Calculated values of the density and mean nearest-neighbour distance follow for 17 crystals of space group C2/m. The method is PBE, and the program is SIESTA 5.4.2. As a rule, PBE yields slightly larger volumes than measured, and hence slightly lower densities.

| crystal | density (g/cm³) | mean nearest-neighbour distance (Å) |
|---|---|---|
| Ga2Pt3Sb2 | 11.1 | 2.5969 |
| Zr2Hf4NbN7 | 10.9 | 2.2395 |
| LaTaPb2O6 | 8.6 | 2.1600 |
| Hf2GeSnO8 | 8.4 | 2.0632 |
| Hf2NbGeO8 | 8.3 | 2.1368 |
| WMoSi4 | 7.9 | 2.6179 |
| Ti3Mo4 | 7.8 | 2.6857 |
| Li2Ag5 | 7.7 | 2.7534 |
| HfTi3N4 | 7.6 | 2.1267 |
| ZrHfCo4Si4 | 7.6 | 2.3733 |
| Zr5CN4 | 7.0 | 2.2915 |
| Te | 6.4 | 3.1310 |
| AlGaO3 | 4.6 | 1.8272 |
| Ti3VO8 | 4.2 | 1.9437 |
| MgV2O6 | 3.0 | 1.7538 |
| Na6ZnSb2 | 2.9 | 3.0533 |
| Li4BrCl3 | 2.5 | 2.5704 |

Between the density and the mean nearest-neighbour distance there is no clear relation in this data. Averaged over the 5 crystals that contain hafnium, the density is 8.6 g/cm³. Averaged over the others, it is 6.1 g/cm³.